Table of band gap and maximum zone-centre phonon frequency without LO shift: crystals that contain osmium

For 7 crystals that contain osmium we have calculated the band gap and maximum zone-centre phonon frequency without LO shift with r2SCAN, and the runs were done in the unnamed plane-wave code. The results are tabulated below.

```
crystal,structure,band gap (eV),"max. phonon at Γ, no LO shift (cm⁻¹)"
OsP2,Pnnm,0.90,538
Ga3Os,P4_2/mnm,0.89,308
OsSi,P2_13,0.62,478
Al2Os,I4/mmm,0.46,472
ZrOs,CsCl type,0.00,184
OsRe3,Pm-3n,0.00,254
OsMo3,Pm-3n,0.00,270
```

OsP2 and Ga3Os have almost the same band gap (0.90 eV and 0.89 eV), yet their values of maximum zone-centre phonon frequency without LO shift differ clearly: 538 cm⁻¹ against 308 cm⁻¹. On the whole, crystals with a larger band gap also have a higher maximum zone-centre phonon frequency without LO shift. The tendency is not without exceptions. It does not hold for Ga3Os against OsSi: band gap 0.89 eV against 0.62 eV, but maximum zone-centre phonon frequency without LO shift 308 cm⁻¹ against 478 cm⁻¹, so the maximum zone-centre phonon frequency without LO shift of Ga3Os is lower.